# Change in volume per atom, distance to the site's neighbours and density of states near the Fermi level of point defects in crystals that contain lanthanum

The change in volume per atom, distance to the site's neighbours and density of states near the Fermi level of 10 point defects in crystals that contain lanthanum were calculated with PBEsol in VASP and are gathered in the table that follows.

```
crystal	crystal structure	defect	change in volume (%)	mean distance to neighbours (Å)	DOS within 0.4 eV of the Fermi level (states/eV per atom)
CaLaCd2	Heusler	25% Sc	-2.35	3.16	0.81
LaMg4Si3	P4/mmm	Sb-doped, cell of 32 atoms	2.06	2.87	0.34
LaPt5	P6/mmm	Sr-doped, cell of 36 atoms	0.06	3.36	0.64
LaB2C2	P4/mbm	25% P	10.25	1.87	0.22
LaFe4P12	Im-3	12.5% Ni	0.19	2.27	0.05
La	P6_3/mmc	6.25% Lu	-1.08	3.60	1.49
LaCrGe3	P6_3/mmc	16.7% Sr	0.39	3.14	0.36
La2BiO2	I4/mmm	10% Lu	-1.91	2.19	0.17
LaZnHg2	Heusler	Sn-doped, cell of 32 atoms	1.16	3.20	0.43
LaCuSi	P6_3/mmc	Zn-doped, cell of 24 atoms	0.58	2.52	0.71
```

There is a broad tendency for the distance to the site's neighbours to follow the density of states near the Fermi level, so that a higher density of states near the Fermi level mostly comes with a larger distance to the site's neighbours. Not every pair follows it, however. For CaLaCd2 with 25% Sc the density of states near the Fermi level is 0.81 states/eV per atom and for Sr-doped LaPt5 it is 0.64 states/eV per atom, so CaLaCd2 with 25% Sc has the higher density of states near the Fermi level, but its distance to the site's neighbours of 3.16 Å is smaller than the 3.36 Å found for Sr-doped LaPt5. The same pattern is broken again by LaB2C2 with 25% P and LaFe4P12 with 12.5% Ni. Here LaB2C2 with 25% P shows the higher density of states near the Fermi level (0.22 states/eV per atom, while LaFe4P12 with 12.5% Ni has 0.05 states/eV per atom), and still the distance to the site's neighbours of LaB2C2 with 25% P, 1.87 Å, is smaller than the 2.27 Å of LaFe4P12 with 12.5% Ni. The density of states near the Fermi level ranges from 0.05 states/eV per atom for LaFe4P12 with 12.5% Ni to 1.49 states/eV per atom for La with 6.25% Lu.